Table of ionisation energy, band gap and electron affinity for films with (11-20) faces

Using SIESTA with vdW-DF-C09, ionisation energy, band gap and electron affinity were computed for 15 films with (11-20) faces, and these values make up the table below. All geometries come from an earlier relaxation with PBEsol.

```
crystal            crystal structure   film  ionisation energy (eV)  band gap (eV)  electron affinity (eV)
ScAlN2(11-20)                   P3m1  8.3 Å                   4.231            2.2                     2.0
ScAlO3(11-20)                    R3c  5.1 Å                   6.525            3.7                     2.8
Mg3ZnO4(11-20)                  R-3m  7.5 Å                   4.393            1.4                     3.0
Cd5Te2SeS2(11-20)                R3m  4.3 Å                   5.623            2.3                     3.4
GaInSbN(11-20)                   R3m  3.9 Å                   4.991            1.6                     3.4
MgZn4Se4S(11-20)                 R3m  8.0 Å                   6.007            2.4                     3.6
CdPbSeS(11-20)                   R3m  8.2 Å                   4.957            1.3                     3.7
GaAs(11-20)                 wurtzite  8.0 Å                   5.179            1.5                     3.7
Pb5Te2Se2S(11-20)                R3m  8.8 Å                   4.797            1.0                     3.8
MgZn3O4(11-20)                  P3m1  8.1 Å                   5.923            1.8                     4.1
InBAsP(11-20)                   P3m1  7.4 Å                   4.907            0.8                     4.1
ZnSiBiAs(11-20)                  R3m  8.3 Å                   4.627            0.3                     4.4
AlGa3AsP3(11-20)                 R3m  9.7 Å                   5.221            0.9                     4.4
MgPbSeC(11-20)                   R3m  3.9 Å                   5.050            0.6                     4.4
CdSnP2(11-20)                    R3m  8.3 Å                   5.050            0.6                     4.5
```

If the rows are compared pairwise, the one with the larger electron affinity usually has the smaller band gap. MgZn4Se4S(11-20) runs against this trend. Its electron affinity is larger than that of Mg3ZnO4(11-20) (3.6 eV against 3.0 eV), yet its band gap is larger (2.4 eV against 1.4 eV). MgZn3O4(11-20) and CdPbSeS(11-20) do not follow the tendency either. Here MgZn3O4(11-20) has the larger electron affinity, at 4.1 eV against 3.7 eV for CdPbSeS(11-20), while its band gap is larger, with 1.8 eV against 1.3 eV. At the top of the range stands ScAlO3(11-20), with a band gap of 3.7 eV. At the bottom stands ZnSiBiAs(11-20), with 0.3 eV.